**Computed change in volume per atom and distance to the site's neighbours of point defects in crystals that contain oxygen**

For 7 point defects in crystals that contain oxygen, the table gives change in volume per atom and distance to the site's neighbours. The values come from SevenNet-l3i5 calculations run in SevenNet 0.13.0.

```
crystal	crystal structure	defect	change in volume (%)	mean distance to neighbours (Å)
MgSiO3	Imm2	25% Al	3.80	1.902
CdSnO3	R-3	S-doped, cell of 40 atoms	2.55	2.449
Al2O3	R-3c	Ge-doped, cell of 40 atoms	1.79	2.027
Li2ZrWO6	R3	Nb-doped, cell of 40 atoms	0.73	2.021
LaCeO2	R-3m	Sr-doped, cell of 28 atoms	-0.04	2.644
ZnCd3O4	P-43m	Ga-doped, cell of 32 atoms	-0.19	1.899
YBi2ClO4	P4/mmm	Cd-doped, cell of 32 atoms	-0.57	2.262
```

The change in volume per atom and the distance to the site's neighbours of these crystals vary independently, as far as the table shows. At the top of the range in change in volume per atom stands MgSiO3 with 25% Al with 3.80 %. At the bottom stands Cd-doped YBi2ClO4 with -0.57 %.